**Table of shear modulus and transverse speed of sound for crystals of space group Cmmm**

Calculations with PET-OMat-S in UPET gave the shear modulus and transverse speed of sound of 13 crystals of space group Cmmm, which the table reports.

\begin{tabular}{lrr}
\hline
crystal & shear modulus (GPa) & transverse speed of sound (km/s) \\
\hline
Cs2Pb2BrCl5 & 8 & 1.37 \\
In3CoNi2 & 47 & 2.39 \\
GdCo2Ni3 & 62 & 2.62 \\
NbWMo2 & 97 & 2.87 \\
MoSeO4 & 63 & 3.38 \\
NbAl & 69 & 3.43 \\
ReW2S6O3 & 58 & 3.47 \\
YInN2 & 84 & 3.48 \\
MnSnO4 & 76 & 3.59 \\
Y3HfN4 & 134 & 4.20 \\
Zr3VN4 & 126 & 4.27 \\
ZrV3N4 & 139 & 4.64 \\
NbV3C4 & 187 & 5.45 \\
\hline
\end{tabular}

The transverse speed of sound and the shear modulus tend to rise together: where the transverse speed of sound is higher, the shear modulus is mostly higher as well. Compared with NbWMo2, ReW2S6O3 has a higher transverse speed of sound (3.47 km/s against 2.87 km/s) but a shear modulus that is lower (58 GPa against 97 GPa). This pair runs against the tendency. In the table, the shear modulus of NbV3C4 (187 GPa) is the highest, and that of Cs2Pb2BrCl5 (8 GPa) the lowest. For the 3 crystals that contain vanadium, the mean shear modulus is 151 GPa. The remaining entries average 70 GPa.